### Crystals of space group Fmm2: formation energy, longitudinal speed of sound and Young's modulus

We tabulate the formation energy, longitudinal speed of sound and Young's modulus for 16 crystals of space group Fmm2. Every entry was calculated. The method is PET-OMAD-S, and the program is UPET 0.3.1.

| crystal | formation energy (eV/atom) | longitudinal speed of sound (km/s) | Young's modulus (GPa) |
|---|---|---|---|
| Si3Ge | 0.1098 | 6.341 | 87.0 |
| NbWMo5 | -0.0209 | 5.649 | 238.7 |
| Zr3WSi2 | -0.6584 | 5.646 | 215.8 |
| Si2GeSn | 0.1696 | 4.925 | 72.8 |
| Al8Sb7As | -0.1499 | 4.698 | 75.0 |
| In8AsP7 | -0.2022 | 4.631 | 79.8 |
| Al8Bi2Sb3As3 | -0.1455 | 4.410 | 71.4 |
| Al2In2SbAs3 | -0.2382 | 4.373 | 71.3 |
| Al4In4Sb7As | -0.1094 | 3.951 | 60.4 |
| Ge3Sn | 0.1176 | 3.884 | 53.7 |
| Mg2Zn2Te3Se | -0.6719 | 3.773 | 44.4 |
| CuAg11Sn4 | -0.0292 | 3.569 | 72.7 |
| Zn4Cd2Hg2P4BrCl3 | -0.4077 | 3.344 | 38.3 |
| Zn4Cd2Hg2P4Br3Cl | -0.3870 | 3.341 | 39.7 |
| Na3As2PI2 | -0.4689 | 2.494 | 17.5 |
| Cs2TeBr3Cl3 | -1.2991 | 2.129 | 14.3 |

Crystals with a higher Young's modulus mostly have a higher longitudinal speed of sound as well. This is a tendency, not a strict rule. An exception: CuAg11Sn4 has a Young's modulus of 72.7 GPa, above the 60.4 GPa of Al4In4Sb7As. Its longitudinal speed of sound, 3.569 km/s, is lower than the 3.951 km/s of Al4In4Sb7As. The longitudinal speed of sound ranges from 2.129 km/s to 6.341 km/s. The low end is Cs2TeBr3Cl3. The high end is Si3Ge.